Below are the band gaps of 10 crystals of space group Cm that contain nitrogen, obtained from rSCAN calculations in VASP 6.6.1. The crystal structures had been relaxed beforehand with PBE. The column of mean atomic mass is fixed by the composition and does not depend on the calculations.

| crystal | band gap (eV) | mean atomic mass (u) |
|---|---|---|
| AlB2N3 | 3.7 | 15.10 |
| AlBN2 | 2.7 | 16.45 |
| AlGa2P2N | 0.7 | 40.40 |
| ScIn5N6 | 0.7 | 58.59 |
| MgGe2PbN4 | 1.6 | 54.10 |
| AlInB4N6 | 3.3 | 22.42 |
| Al2In3BN6 | 1.4 | 41.11 |
| Sc2AlGaB2N6 | 2.5 | 24.36 |
| ZrHfN2 | 0.0 | 74.43 |
| InB2N3 | 2.7 | 29.74 |

The band gap ranges from 0.0 eV for ZrHfN2 to 3.7 eV for AlB2N3. Ordered by band gap, the crystals fall roughly into the reverse order of mean atomic mass. One departure from this trend concerns MgGe2PbN4 and AlGa2P2N. Although the band gap of MgGe2PbN4 is larger (1.6 eV versus 0.7 eV), its mean atomic mass is higher (54.10 u versus 40.40 u). Of the crystals listed, 6 contain boron. Their band gap averages 2.7 eV, that of the others 0.8 eV.